### Films that contain nitrogen: ionisation energy, minimum direct gap and electron affinity

None of the numbers in this table were measured. They are the ionisation energy, minimum direct gap and electron affinity of 15 films that contain nitrogen, computed with HSE06 in VASP 6.6.1. The crystal structures used here had been relaxed beforehand with a different method, PBE.

| crystal | crystal structure | film | ionisation energy (eV) | minimum direct gap (eV) | electron affinity (eV) |
|---|---|---|---|---|---|
| SiGeN2O(010) | Cm | 4.5 Å | 7.11 | 1.947 | 5.245 |
| AlGaPN(11-20) | P3m1 | 3.5 Å | 6.17 | 3.369 | 2.860 |
| ZnGeN2(11-20) | R3m | 6.4 Å | 6.36 | 1.713 | 4.672 |
| GaN(110) | zinc blende | 9.7 Å | 6.55 | 2.689 | 3.903 |
| YSc2AlN4(110) | – | 10 Å, Al at the surface | 5.17 | 1.456 | 3.718 |
| Ca2HN(11-20) | P-3m1 | 3.5 Å | 1.92 | 0.769 | 1.147 |
| ScGaN2(11-20) | P3m1 | 8.5 Å | 5.00 | 2.815 | 2.183 |
| YScN2(110) | P4/mmm | 7.1 Å | 3.71 | 1.158 | 2.551 |
| Sc2BiN3(010) | Immm | 9.6 Å | 4.07 | 2.619 | 1.668 |
| ScInN2(110) | P4/mmm | 6.9 Å | 4.19 | 1.238 | 3.712 |
| AlGa2N3(11-20) | P3m1 | 9.5 Å | 6.48 | 3.026 | 3.519 |
| MgAl2N2(11-20) | R-3m | 7.6 Å | 4.32 | 1.514 | 3.159 |
| InN(110) | zinc blende | 3.6 Å | 6.04 | 2.017 | 4.066 |
| MgGeN2(11-20) | P3m1 | 4.9 Å | 5.99 | 1.925 | 4.064 |
| MgZrN2(11-20) | R-3m | 8.0 Å | 4.35 | 1.830 | 2.599 |

The highest ionisation energy belongs to SiGeN2O(010) (7.11 eV), while Ca2HN(11-20) has the lowest (1.92 eV). As a rule of thumb, the electron affinity follows the ionisation energy here. A crystal whose ionisation energy is higher mostly has an electron affinity that is larger. The tendency does not hold everywhere. Compared with MgGeN2(11-20), AlGa2N3(11-20) has a higher ionisation energy (6.48 eV against 5.99 eV) but a smaller electron affinity (3.519 eV against 4.064 eV). Likewise, when AlGaPN(11-20) is compared with YSc2AlN4(110), the ionisation energy is higher for AlGaPN(11-20) (6.17 eV, against 5.17 eV for YSc2AlN4(110)), but the electron affinity of AlGaPN(11-20) is smaller than that of YSc2AlN4(110), with 2.860 eV against 3.718 eV.